# Summary of calculated density of states near the Fermi level and minimum optical phonon frequency in crystals that contain nickel

For 19 crystals that contain nickel, the table gives the density of states near the Fermi level and minimum optical phonon frequency. These are calculated values, obtained with PBEsol in the unnamed code.

```
crystal            DOS within 0.2 eV of the Fermi level (states/eV per atom)  min. optical phonon at Γ (cm⁻¹)
NiPdSi (Amm2)                                                          0.253                               74
In2NiAg (Heusler)                                                      0.274                               81
ZnNi (P4/mmm)                                                          0.294                              225
ZrNiSi2 (Pmn2_1)                                                       0.297                              105
Al4Ni3Ag (P4/mmm)                                                      0.334                              105
NiAuSn8 (C222)                                                         0.389                               42
AlNiCu2 (Heusler)                                                      0.408                              176
Ni2AsP (C2/m)                                                          0.442                               64
InNiAu2Sn2 (Immm)                                                      0.447                               43
NiAs (NiAs type)                                                       0.552                              113
ThNi2Ge2 (I4/mmm)                                                      0.571                               40
InNi2Ag (F-43m)                                                        0.615                              137
Co2NiCuSn4 (C2/m)                                                      0.618                               90
Ni3Sn2Te2 (R-3m)                                                       0.682                              -49
VNiPt (Pmmm)                                                           0.799                               84
Ni4Mo (I4/m)                                                           1.031                              206
Fe4Co3Ni (Im-3m)                                                       1.073                              -58
TiNiRuW (F-43m)                                                        1.122                               26
Ni8W (I4/mmm)                                                          1.216                              152
```

Knowing the density of states near the Fermi level of a crystal here tells you little about its minimum optical phonon frequency.

A word on reading the phonon table: frequencies are imaginary wherever a negative number is shown, and that tells us the structure is unstable in this form.